**Comparing point defects in crystals that contain cadmium by density of states near the Fermi level and defect formation energy**

Here we collect 13 point defects in crystals that contain cadmium and their density of states near the Fermi level and defect formation energy. Every value was calculated with PBEsol, using VASP.

| crystal | crystal structure | defect | DOS within 0.4 eV of the Fermi level (states/eV per atom) | defect formation energy (eV) |
|---|---|---|---|---|
| CdSnTe2 | R-3m | Sn interstitial, cell of 29 atoms | 0.262 | 1.70 |
| Ti4AlCdC2 | P-6m2 | Cd vacancy, cell of 31 atoms | 0.560 | 1.84 |
| MnCdSeS | R3m | Cd-on-Mn antisite, cell of 32 atoms | 0.172 | -0.18 |
| Cd2AsBr | P3m1 | As-on-Cd antisite (4-fold site), cell of 36 atoms | 0.162 | 0.74 |
| CdPd5As | P4/mmm | Cd-on-As antisite, cell of 28 atoms | 0.503 | 2.58 |
| Li2CdAu | Heusler | Au-on-Li antisite, cell of 32 atoms | 0.276 | 0.17 |
| Na5Cd2As3 | I4/mmm | Na interstitial, cell of 31 atoms | 0.136 | 0.39 |
| Mg3CdCu8 | P-4m2 | Mg vacancy (next to 12 Cu and 4 Mg), cell of 23 atoms | 0.356 | 1.79 |
| LiZn3CdPt3 | P-4m2 | Zn vacancy (next to 2 Cd, 2 Li, 6 Pt and 2 Zn), cell of 31 atoms | 0.339 | 1.77 |
| Mg4CdTe4Se | R-3m | Li interstitial, cell of 31 atoms | 0.068 | -0.82 |
| TiCdNi | P-62m | Ni vacancy (next to 3 Cd, 2 Ni and 6 Ti), cell of 26 atoms | 0.983 | 1.86 |
| CdSiAs2 | R3m | Si vacancy, cell of 27 atoms | 0.270 | -0.29 |
| CdAu | R-3m | Au vacancy, cell of 31 atoms | 0.296 | 0.47 |

There is a rough trend that the density of states near the Fermi level is higher where the defect formation energy is higher. The As-on-Cd antisite in Cd2AsBr and the Au-on-Li antisite in Li2CdAu do not follow this. The defect formation energy of the As-on-Cd antisite in Cd2AsBr is higher (0.74 eV versus 0.17 eV), but its density of states near the Fermi level of 0.162 states/eV per atom is lower than the 0.276 states/eV per atom of the Au-on-Li antisite in Li2CdAu. The defects are neutral, and their energies are for atoms exchanged with the pure elements.